## Table of band gap and volume per atom for crystals that contain oxygen

The 11 crystals that contain oxygen in the table come with their band gap and volume per atom. These are PBEsol results from SIESTA. The mean atomic mass is not a calculated result. It follows from the formula.

```json
[
  {"crystal": "Al3InO6 (C2/m)", "band gap (eV)": 3.14, "volume per atom (Å³)": 10.85, "mean atomic mass (u)": 29.2},
  {"crystal": "MgZnO2 (Cmmm)", "band gap (eV)": 1.96, "volume per atom (Å³)": 12.45, "mean atomic mass (u)": 30.4},
  {"crystal": "MoO3 (P2_1/c)", "band gap (eV)": 1.72, "volume per atom (Å³)": 12.97, "mean atomic mass (u)": 36.0},
  {"crystal": "GeO2 (Pbcn)", "band gap (eV)": 1.46, "volume per atom (Å³)": 9.39, "mean atomic mass (u)": 34.9},
  {"crystal": "ZnSn3O4 (P-1)", "band gap (eV)": 0.84, "volume per atom (Å³)": 17.38, "mean atomic mass (u)": 60.7},
  {"crystal": "VGaO4 (Cmmm)", "band gap (eV)": 0.38, "volume per atom (Å³)": 9.95, "mean atomic mass (u)": 30.8},
  {"crystal": "NbSnPb2O6 (P4/mmm)", "band gap (eV)": 0.00, "volume per atom (Å³)": 13.77, "mean atomic mass (u)": 72.2},
  {"crystal": "KNaNbBiO6 (Pmmm)", "band gap (eV)": 0.00, "volume per atom (Å³)": 13.77, "mean atomic mass (u)": 46.0},
  {"crystal": "SrAl2PbO6 (R32)", "band gap (eV)": 0.00, "volume per atom (Å³)": 10.75, "mean atomic mass (u)": 44.5},
  {"crystal": "WMoO6 (P2_1/m)", "band gap (eV)": 0.00, "volume per atom (Å³)": 13.97, "mean atomic mass (u)": 47.0},
  {"crystal": "LiHf2AlO6 (P4/mmm)", "band gap (eV)": 0.00, "volume per atom (Å³)": 12.81, "mean atomic mass (u)": 48.7}
]
```

In this table, mean atomic mass and volume per atom tend to rise together. GeO2 and Al3InO6 go against this tendency. GeO2 has the higher mean atomic mass (34.9 u against 29.2 u), but its volume per atom is smaller (9.39 Å³ against 10.85 Å³). Of all entries, ZnSn3O4 has the largest volume per atom, 17.38 Å³. GeO2 has the smallest one, 9.39 Å³.

Calculations like these do not show which crystals can be made. A few of the crystals listed exist only on paper.